### Density and mean nearest-neighbour distance of crystals of space group Cm

This table gives calculated values of the density and mean nearest-neighbour distance for 18 crystals of space group Cm, obtained with rVV10 in the unnamed plane-wave code. The mean atomic mass is obtained from the formula alone and is not an outcome of the calculations.

```
crystal	density (g/cm³)	mean nearest-neighbour distance (Å)	mean atomic mass (u)
NbO2	5.5	2.04	41.63
ZnSiSe3	4.5	2.40	66.08
W2MoS6	6.5	2.44	72.89
WMo3SeS7	5.7	2.45	64.59
TiS2	3.2	2.46	37.33
V2Te2SeS	5.7	2.52	78.02
Al4Ga2As3I3	4.0	2.56	71.07
W3MoTeSe7	8.3	2.59	110.66
Mo2Te3S	6.8	2.60	101.13
Nb4Te5S3	6.0	2.63	92.15
GaIn5Se6	5.2	2.65	93.14
Sn2TeSeS2	5.2	2.74	84.69
Sc4Te2Se3S	4.6	2.74	70.40
In2TeSe	5.3	2.76	109.05
As3PTe6	5.8	2.77	102.13
Sb4Te5Se	6.0	2.88	120.40
Bi2TeSe2	7.2	2.99	140.70
Bi5SbTe9	7.2	3.14	154.34
```

In most of the table, where the mean atomic mass is higher, the mean nearest-neighbour distance is larger as well. Compare W3MoTeSe7 (mean atomic mass 110.66 u, mean nearest-neighbour distance 2.59 Å) with Sn2TeSeS2 (mean atomic mass 84.69 u, mean nearest-neighbour distance 2.74 Å). The mean atomic mass is higher for W3MoTeSe7, but the mean nearest-neighbour distance is smaller, contrary to the tendency. The mean nearest-neighbour distance is largest for Bi5SbTe9 (3.14 Å) and smallest for NbO2 (2.04 Å).